Calculated values (PBE+D3(BJ), VASP) of the mean nearest-neighbour distance, band gap, energy above the bulk and ionisation energy for 14 sheets that contain zinc follow.

```
crystal	form	mean nearest-neighbour distance (Å)	band gap (eV)	energy above the bulk (J/m²)	ionisation energy (eV)
MgZnBr4	3 layers	2.64	3.42	0.223	7.1
ZnCdCl4	single layer	2.52	4.10	0.197	7.8
MgZnI4	2 layers	2.87	1.99	0.234	6.2
MgZnCl4	3 layers	2.48	4.37	0.212	7.9
Ta2ZnS4	single layer	2.48	0.20	0.576	5.4
ZnCd2Cl6	single layer	2.55	4.03	0.194	7.9
ZnSn2O3	single layer	2.11	2.29	0.335	5.2
ZnPS3	2 layers	2.14	2.18	0.334	6.0
Mg2ZnCl6	single layer	2.48	5.07	0.199	8.0
ZnGa2S4	single layer	2.28	1.26	0.301	5.2
ZnSnBr6	single layer	2.63	2.01	0.197	7.1
ZnBi2Se4	single layer	2.78	0.85	0.404	5.5
ZnSe	4 layers	2.52	1.69	0.404	5.7
ZnCdBr4	single layer	2.67	3.35	0.210	7.1
```

Where the ionisation energy is higher, the band gap is mostly larger too. Compare ZnSe with ZnSn2O3: ionisation energy 5.7 eV against 5.2 eV, band gap 1.69 eV against 2.29 eV. The ionisation energy of ZnSe is higher, yet its band gap is smaller.